Crystals that contain nitrogen: band gaps

Here are 17 crystals that contain nitrogen together with their band gaps. These values are calculated, not measured: the method is GLLB-SC, and the program is GPAW. All crystal structures were first relaxed with PBE, and the calculations were then done on those structures. The mean atomic mass is not a result of the calculations. It follows directly from the chemical formula.

| crystal | mean atomic mass (u) | band gap (eV) |
|---|---|---|
| NaNO3 (R32) | 17.00 | 5.45 |
| ScAl3N4 (P3m1) | 22.74 | 5.35 |
| Si2GeN4 (Imma) | 26.40 | 3.55 |
| YAl3N4 (P3m1) | 28.23 | 4.02 |
| YAl3N4 (Pm) | 28.23 | 4.01 |
| HfSi4GeN8 (I-4) | 33.97 | 3.98 |
| Si2Ge3SnN8 (P1) | 36.06 | 3.22 |
| YScN2 (P4/mmm) | 40.47 | 1.38 |
| HfSi2N4 (Cc) | 41.53 | 3.77 |
| GaN (NiAs type) | 41.87 | 2.01 |
| GaN (rock salt) | 41.87 | 1.54 |
| Si2PbN4 (I-42d) | 45.63 | 1.77 |
| Ga3InN4 (Pm) | 47.50 | 1.72 |
| Al2GaIn5N8 (Pm) | 50.62 | 1.33 |
| NbN (I4_1md) | 53.46 | 0.81 |
| Sc2BiN3 (Immm) | 56.82 | 1.43 |
| Hf3N4 (I-43d) | 84.50 | 3.70 |

- Of all the crystals listed, NaNO3 has the largest band gap, 5.45 eV, while NbN has the smallest, 0.81 eV.
- Now compare mean atomic mass with band gap. On the whole, the crystals with a higher mean atomic mass are the ones whose band gap is smaller.
- An exception appears with Hf3N4 and YScN2. Although Hf3N4 has the higher mean atomic mass (84.50 u against 40.47 u), its band gap of 3.70 eV is larger than the 1.38 eV of YScN2.
- The 4 crystals that contain gallium have a mean band gap of 1.65 eV. For the others, the mean is 3.26 eV.